Volume per atom and band gap across crystals that contain germanium

Below you'll find volume per atom and band gap for 6 crystals that contain germanium. These are calculated values (SCAN+rVV10, run in VASP 6.6.1). The mean atomic mass isn't a calculated result. It follows directly from the formula.

| crystal | structure | volume per atom (Å³) | mean atomic mass (u) | band gap (eV) |
|---|---|---|---|---|
| GeTe | P3m1 | 30.25 | 100.11 | 0.00 |
| GeSe | P3m1 | 26.36 | 75.80 | 0.20 |
| TaSi3Ge3C | P3m1 | 18.38 | 61.89 | 0.00 |
| CdGeP2 | I-42d | 22.19 | 61.75 | 1.18 |
| GeS | P3m1 | 23.55 | 52.34 | 0.66 |
| GeC | P6_3mc | 11.88 | 42.32 | 2.38 |

Going up in band gap, the mean atomic mass mostly goes down: a larger band gap tends to come with a lower mean atomic mass. A case that breaks the pattern is GeSe. Its band gap is larger than that of TaSi3Ge3C (0.20 eV vs. 0.00 eV), and still its mean atomic mass is higher, 75.80 u against 61.89 u for TaSi3Ge3C. Going down the group in GeS 0.66 eV, GeSe 0.20 eV, GeTe 0.00 eV, the band gap falls with each step.